# Band gap, ionisation energy and electron affinity of sheets that contain bismuth

The table lists the band gap, ionisation energy and electron affinity of 10 sheets that contain bismuth, calculated with HSEsol in VASP. All calculations use crystal structures relaxed previously with PBE+D3(BJ).

```
crystal,form,band gap (eV),ionisation energy (eV),electron affinity (eV)
NaBiCl4,single layer,3.695,8.31,4.6
ScBiS3,single layer,2.779,7.00,4.2
BiSbSe2I2,2 layers,2.002,6.32,4.3
BiSbS3,2 layers,1.337,6.23,4.9
Bi3SbTe6,single layer,1.287,5.67,4.4
Bi2S2O,single layer,1.231,5.39,4.2
Bi2Te3,"parallel, Te over a deeper Te",0.844,5.32,4.5
BiSbTeSe2,2 layers,0.833,5.66,4.8
BiSbTe3,2 layers,0.698,5.09,4.4
BiSb3Te6,2 layers,0.625,5.01,4.4
```

NaBiCl4 has the highest ionisation energy, 8.31 eV, while BiSb3Te6 has the lowest, 5.01 eV. The band gap and the ionisation energy tend to rise together: a larger band gap usually goes with a higher ionisation energy. Bi2S2O and BiSbTeSe2 go against this tendency. The band gap of Bi2S2O is larger (1.231 eV against 0.833 eV), yet its ionisation energy is lower: 5.39 eV against 5.66 eV. Splitting the table gives a mean ionisation energy of 5.35 eV for the 5 crystals that contain tellurium and 6.65 eV for all others.